Table of mean nearest-neighbour distance, shear modulus and maximum zone-centre phonon frequency without LO shift for crystals that contain gallium

The table lists the mean nearest-neighbour distance, shear modulus and maximum zone-centre phonon frequency without LO shift of 11 crystals that contain gallium, calculated with MACE-MPA-0 in MACE. Only the mean atomic mass comes from the formula. It is not an outcome of the calculations.

\begin{tabular}{lrrrr}
\hline
crystal & mean nearest-neighbour distance (Å) & mean atomic mass (u) & shear modulus (GPa) & max. phonon at Γ, no LO shift (cm⁻¹) \\
\hline
MnGa2FeF10 (C2/m) & 1.92 & 31.4 & 39 & 596.60 \\
YAl2GaN4 (Cm) & 1.95 & 33.6 & 56 & 690.10 \\
CrGaO3 (R3c) & 1.95 & 33.9 & 86 & 695.63 \\
Al4GaAsP4 (Cm) & 2.38 & 37.6 & 43 & 424.68 \\
MgGaInO4 (Imma) & 2.04 & 39.0 & 65 & 611.28 \\
Mn3Ga2Fe3C2 (P-4m2) & 2.06 & 49.6 & 89 & 630.30 \\
Li4GaIn2As (R-3m) & 2.77 & 50.3 & 12 & 319.93 \\
Lu2AlGaO6 (C2/m) & 1.99 & 54.3 & 83 & 725.25 \\
TaGaN2 (P3m1) & 1.98 & 69.7 & 50 & 601.29 \\
Ga2InBSb4 (P3m1) & 2.56 & 94.0 & 23 & 459.85 \\
Ga3InSb4 (R3m) & 2.71 & 101.4 & 23 & 196.40 \\
\hline
\end{tabular}

A higher maximum zone-centre phonon frequency without LO shift is, for the most part, accompanied by a higher shear modulus. Compare Lu2AlGaO6 and Mn3Ga2Fe3C2: the first has the higher maximum zone-centre phonon frequency without LO shift, 725.25 cm⁻¹ against 630.30 cm⁻¹, but its shear modulus is lower, 83 GPa against 89 GPa. Of the crystals in the table, Mn3Ga2Fe3C2 has the highest shear modulus, 89 GPa, and Li4GaIn2As the lowest shear modulus, 12 GPa. Some of these crystals exist only on paper, and calculations of this kind do not reveal which of them can be made.